The table below collects the formation energy, effective electron mass and minimum direct gap for 7 crystals that contain lithium, computed with LDA in GPAW. As for the mean atomic mass, that's read straight off the formula rather than computed.

```
crystal,mean atomic mass (u),formation energy (eV/atom),electron mass (mₑ),minimum direct gap (eV)
CaLiP (P-62m),26,-1.12,0.3,1.2
Na5LiS6 (Amm2),26,-0.94,0.3,1.6
LiGaSe2 (I-42d),59,-0.89,0.2,2.1
LiAl2AgS4 (I-4),37,-1.12,0.3,2.9
Li5CuCl6 (C2/m),26,-1.75,0.5,2.9
Li5AgCl6 (C2/m),30,-1.76,0.5,3.5
NaLi5Cl6 (C2/m),23,-2.01,0.5,6.2
```

Most of the time, the crystal with the larger minimum direct gap is the one with the lower formation energy. One exception is LiGaSe2 against CaLiP: LiGaSe2 has the larger minimum direct gap (2.1 eV against 1.2 eV), yet its formation energy is higher, -0.89 eV/atom against -1.12 eV/atom. Split the table into the 3 crystals that contain chlorine and the others, and the mean minimum direct gap is 4.2 eV for the first group and 1.9 eV for the second.